We calculated the density of states near the Fermi level and degree of spin polarisation near the Fermi level of 14 crystals of space group P3m1 with r2SCAN+rVV10, using VASP. The results are listed below. Structure relaxation was done separately, with PBEsol, before these runs.

| crystal | DOS within 0.2 eV of the Fermi level (states/eV per atom) | degree of spin polarisation (%) |
|---|---|---|
| MnWAsP | 0.4 | 13.35 |
| MnMoAsP | 0.5 | 20.41 |
| VGeSnC | 0.6 | 21.91 |
| CoRu | 1.2 | 22.14 |
| MnFe2NiGe2 | 0.5 | 23.59 |
| MnFe2PtGe2 | 0.4 | 31.12 |
| CoRh | 1.2 | 34.58 |
| CrMoN2 | 0.5 | 35.92 |
| FeCo | 0.7 | 65.31 |
| Co5Ni4Pd | 0.9 | 68.90 |
| Mn2AsCl | 0.6 | 70.00 |
| Co5Ni4Ag | 0.9 | 70.16 |
| FeCoNi | 1.0 | 72.61 |
| MgCuO2 | 0.4 | 73.47 |

In this table the density of states near the Fermi level and the degree of spin polarisation near the Fermi level show no clear relation. Averaged over the 3 crystals that contain germanium, the degree of spin polarisation near the Fermi level is 25.54 %. For the rest it is 49.71 %.

Whether all of these crystals can be made is not shown by such calculations. Some exist only on paper.